Here you will find 17 films with (010) faces, each with its ionisation energy, electron affinity and minimum direct gap. None of these values are measured. They come from HSE06 calculations run in VASP 6.6.1. Before these calculations, all structures had been relaxed with r2SCAN.

| crystal | crystal structure | film | ionisation energy (eV) | electron affinity (eV) | minimum direct gap (eV) |
|---|---|---|---|---|---|
| Na3In2CoO6(010) | C2/m | 9.4 Å | 5.60 | 2.785 | 2.929 |
| CdSb(010) | Pbca | 4.1 Å | 4.87 | 3.362 | 1.750 |
| ScAl5N6(010) | C2/m | 13.2 Å | 5.47 | 3.418 | 2.052 |
| GaIn3Sb2As2(010) | Cm | 4.4 Å | 5.35 | 3.475 | 2.154 |
| Sc2Ge2Te4Se(010) | Cm | 11.5 Å | 5.33 | 3.547 | 1.887 |
| Ge2Sb2Te5(010) | Cm | 6.0 Å | 4.77 | 3.737 | 1.047 |
| MgGeP2(010) | Pna2_1 | 12.2 Å | 5.96 | 3.795 | 2.420 |
| Al4Sb2AsP(010) | Cm | 8.3 Å | 5.54 | 3.946 | 1.887 |
| In5AsP3N(010) | Imm2 | 4.1 Å | 5.37 | 4.126 | 1.240 |
| Pb3TeSe2(010) | C2/c | 19.8 Å | 4.96 | 4.135 | 0.866 |
| PbTe(010) | NiAs type | 15.5 Å | 4.98 | 4.148 | 0.828 |
| ZnCd2Hg3Te3S3(010) | Cm | 13.0 Å | 5.79 | 4.473 | 1.319 |
| AlIn2SbP2(010) | Imm2 | 6.4 Å | 4.96 | 4.560 | 1.177 |
| TiO2(010) | Pbca | 9.2 Å | 8.93 | 4.806 | 4.130 |
| Si2GeN4(010) | P2_1/m | 4.4 Å | 6.62 | 4.825 | 1.877 |
| Al5SbAs2P2(010) | Imm2 | 6.0 Å | 5.27 | 4.877 | 0.874 |
| TiGeO4(010) | Cmmm | 6.4 Å | 8.99 | 5.626 | 3.365 |

The largest minimum direct gap here is that of TiO2(010), 4.130 eV, and the smallest is that of PbTe(010), 0.828 eV. Across the table, a higher ionisation energy tends to go with a larger minimum direct gap.

ZnCd2Hg3Te3S3(010) and GaIn3Sb2As2(010) are an example where the tendency fails: the ionisation energy of ZnCd2Hg3Te3S3(010) is higher (5.79 eV against 5.35 eV), and still its minimum direct gap, 1.319 eV, is smaller than the 2.154 eV found for GaIn3Sb2As2(010). If you separate the 3 crystals that contain oxygen from the others, their mean minimum direct gap is 3.475 eV, against 1.527 eV for the remainder.